### Density and mean nearest-neighbour distance of crystals of space group Cm

The values in this table were calculated, not taken from elsewhere: density and mean nearest-neighbour distance for 14 crystals of space group Cm, from PET-OMAD-S runs in UPET. I took the mean atomic mass directly from the formula, as it did not come out of the calculations.

```
crystal	density (g/cm³)	mean atomic mass (u)	mean nearest-neighbour distance (Å)
AlIn4Sb5	5.447	109.5	2.758
Ga2InAs3	5.403	79.8	2.482
Al3GaSb4	4.567	79.7	2.655
AlSb	5.070	74.4	2.751
ZrHfC2	9.766	73.4	2.310
Ge4TeSeS2	5.270	70.2	2.565
Ga3InAs2P2	4.909	67.0	2.398
Zn3CdSeS3	4.714	60.5	2.363
Al4W	6.125	58.4	2.612
TaNb2Al7Cu	5.994	56.3	2.671
AlSbN2	4.891	44.2	1.917
Si4GeC5	3.825	24.5	1.892
Si2GeC5	4.145	23.6	1.739
Sc3AlB2N6	3.001	22.3	1.710
```

There was a general tendency for a higher mean atomic mass to go with a larger mean nearest-neighbour distance. This did not hold for ZrHfC2 compared with TaNb2Al7Cu. With a higher mean atomic mass of 73.4 u against 56.3 u, ZrHfC2 still had a smaller mean nearest-neighbour distance, 2.310 Å against 2.671 Å. The smallest mean nearest-neighbour distance belonged to Sc3AlB2N6 (1.710 Å) and the largest mean nearest-neighbour distance to AlIn4Sb5 (2.758 Å). Whether all of these crystals can be made was not something the calculations could show, and a few exist only on paper.